Calculated formation energy, Young's modulus, elastic constant C12 and transverse speed of sound of crystals of space group P3m1

For each of 12 crystals of space group P3m1, the table lists the formation energy, Young's modulus, elastic constant C12 and transverse speed of sound. These are computed values, obtained with PBEsol as implemented in VASP.

<table>
<tr><th>crystal</th><th>formation energy (eV/atom)</th><th>Young's modulus (GPa)</th><th>C12 (GPa)</th><th>transverse speed of sound (km/s)</th></tr>
<tr><td>AlIn5Sb3As3</td><td>-0.12</td><td>60.47</td><td>34</td><td>2.07</td></tr>
<tr><td>Zn2HgTe2S</td><td>-0.31</td><td>49.51</td><td>37</td><td>1.71</td></tr>
<tr><td>AlGaTlP3</td><td>-0.21</td><td>100.40</td><td>46</td><td>2.84</td></tr>
<tr><td>Al5BAs6</td><td>-0.24</td><td>101.75</td><td>51</td><td>3.22</td></tr>
<tr><td>Zn4Se3S</td><td>-0.69</td><td>76.48</td><td>51</td><td>2.39</td></tr>
<tr><td>Ga3InAs2N2</td><td>-0.01</td><td>96.78</td><td>54</td><td>2.49</td></tr>
<tr><td>Ga2CS</td><td>-0.06</td><td>139.85</td><td>63</td><td>3.42</td></tr>
<tr><td>InBAsN</td><td>-0.10</td><td>165.37</td><td>70</td><td>3.29</td></tr>
<tr><td>SiPbC2</td><td>0.85</td><td>229.25</td><td>82</td><td>3.48</td></tr>
<tr><td>Al2GaIn3N6</td><td>-0.52</td><td>186.04</td><td>109</td><td>3.49</td></tr>
<tr><td>HfWSi</td><td>0.01</td><td>102.98</td><td>119</td><td>1.72</td></tr>
<tr><td>ScAlO3</td><td>-3.21</td><td>134.20</td><td>122</td><td>3.83</td></tr>
</table>

If one sorts the crystals by Young's modulus, the transverse speed of sound mostly increases along with it: a higher Young's modulus tends to come with a higher transverse speed of sound. One exception is HfWSi. Its Young's modulus is higher than that of Ga3InAs2N2 (102.98 GPa against 96.78 GPa), and still its transverse speed of sound, at 1.72 km/s, is lower than that of Ga3InAs2N2, at 2.49 km/s. Another such case is InBAsN compared with ScAlO3. The Young's modulus of InBAsN, 165.37 GPa, is higher than the 134.20 GPa found for ScAlO3, yet the transverse speed of sound of InBAsN (3.29 km/s) is lower than that of ScAlO3 (3.83 km/s). Compare Al5BAs6 and HfWSi. Their Young's modulus is close (101.75 GPa against 102.98 GPa), their transverse speed of sound is not (3.22 km/s against 1.72 km/s).